### Point defects in crystals that contain sulfur: maximum atomic spin moment and gap between filled and empty levels

For this table I ran VASP with HSE03 on 10 point defects in crystals that contain sulfur and took their maximum atomic spin moment and gap between filled and empty levels from the output. The crystal structures I started from were relaxed with PBEsol.

| crystal | crystal structure | defect | max. spin moment of an atom (μB) | gap between filled and empty levels (eV) |
|---|---|---|---|---|
| Cd5SeS4 | Cm | Mn-doped, cell of 30 atoms | 4.4 | 1.6 |
| BaFe2S4 | P6_322 | Co-doped, cell of 28 atoms | 3.5 | 1.3 |
| CsCSN | Pnma | 25% B | 0.4 | 1.1 |
| La2SO2 | P-3m1 | H interstitial, cell of 31 atoms | 0.3 | 0.9 |
| AlGa5Se3S3 | – | Se-on-Ga antisite (next to 1 Al, 2 S and 1 Se), sheet, cell of 36 atoms | 0.2 | 0.5 |
| CaSO4 | Cmcm | 25% Y | 0.7 | 0.3 |
| Al2SeS | – | Al-on-Se antisite, sheet, cell of 36 atoms | 0.1 | 0.2 |
| MoS2 | – | 12.5% Sb, sheet | 0.1 | 0.0 |
| Ge4Se3S | – | P-doped, sheet, cell of 32 atoms | 0.1 | 0.0 |
| Cd3SeS2 | Cm | Cd vacancy (site 5 of 6), cell of 35 atoms | 0.2 | 0.0 |

There is a loose tendency for crystals with a larger gap between filled and empty levels to have a larger maximum atomic spin moment too. One case that goes against this is the H interstitial in La2SO2 and CaSO4 with 25% Y: the H interstitial in La2SO2 has the larger gap between filled and empty levels of the two (0.9 eV against 0.3 eV), yet its maximum atomic spin moment of 0.3 μB is smaller than the 0.7 μB of CaSO4 with 25% Y.